For 8 crystals that contain nitrogen, the effective hole masses were calculated with PBE+D3(BJ), using Quantum ESPRESSO. The values are collected below. The crystal structures were relaxed beforehand with PBEsol, a different method from the one used for these values. Mean atomic masses are given for comparison. They follow from the formula and are not an output of the calculations.

```
crystal   structure  mean atomic mass (u)  hole mass (mₑ)
GaAlN2         P3m1                 31.18           0.692
Al5GaN6        P31m                 24.06           0.641
ZnSiN2          R3m                 30.37           0.581
InAlN2         P3m1                 42.45           0.428
B4P3N        P6_3mc                 18.77           0.343
B8P3N5           Cm                 15.59           0.332
B2PN          P-4m2                 16.65           0.268
Sr6SbPN2     P4/mmm                 70.65           0.246
```

The effective hole mass is largest for GaAlN2 (0.692 mₑ) and smallest for Sr6SbPN2 (0.246 mₑ). In this table the effective hole mass and the mean atomic mass show no clear relation. The 4 crystals that contain phosphorus have a mean effective hole mass of 0.297 mₑ, the others one of 0.586 mₑ.